# Lattice parameter a, Young's modulus and elastic constant C13 across crystals of space group P31m that contain carbon

Here are 8 crystals of space group P31m that contain carbon with their lattice parameter a, Young's modulus and elastic constant C13. These values come from MACE-MPA-0 calculations run in MACE.

\begin{tabular}{lrrr}
\hline
crystal & a (Å) & Young's modulus (GPa) & C13 (GPa) \\
\hline
GePb6C5 & 6.73 & 85.6 & 39.2 \\
GeSn6C5 & 6.42 & 114.2 & 70.1 \\
Nb5SiC6 & 6.26 & 179.4 & 137.7 \\
Ta5SiC6 & 6.26 & 172.3 & 132.7 \\
Ti5SiC6 & 6.10 & 214.4 & 83.3 \\
Zr2HfSi3C6 & 5.99 & 110.3 & 122.3 \\
Li4CS6O & 5.66 & 53.9 & 13.7 \\
HfV2Si3C6 & 5.57 & 210.2 & 135.5 \\
\hline
\end{tabular}

The largest lattice parameter a in the table belongs to GePb6C5 (6.73 Å). The smallest belongs to HfV2Si3C6 (5.57 Å). In this table I can't see any clear relation between lattice parameter a and elastic constant C13.